Here we consider 8 crystals of space group C222_1 and report their maximum atomic spin moment and formation energy, which were calculated at the PBE level with VASP. The mean atomic mass listed in the table follows from the formula alone and was not computed.

```
crystal    mean atomic mass (u)  max. spin moment of an atom (μB)  formation energy (eV/atom)
GaNi2Ge3                  67.50                              0.00                      −0.228
TiAl2Co2W                 67.26                              0.09                      −0.326
K4NiBi2                   90.43                              0.81                      −0.168
BaSrFe4                   74.72                              1.88                       0.588
K4CoBi2                   90.47                              1.93                      −0.071
MnAl4Sn                   46.93                              3.01                       0.099
K4FeBi2                   90.03                              3.09                      −0.057
Na3MnInTl                 73.85                              3.80                       0.171
```

Crystals with a higher formation energy tend to have a larger maximum atomic spin moment as well. An example of an exception is provided by BaSrFe4 and K4FeBi2. The formation energy is higher for BaSrFe4 (0.588 eV/atom) than for K4FeBi2 (−0.057 eV/atom), but the maximum atomic spin moment is smaller for BaSrFe4, at 1.88 μB against 3.09 μB.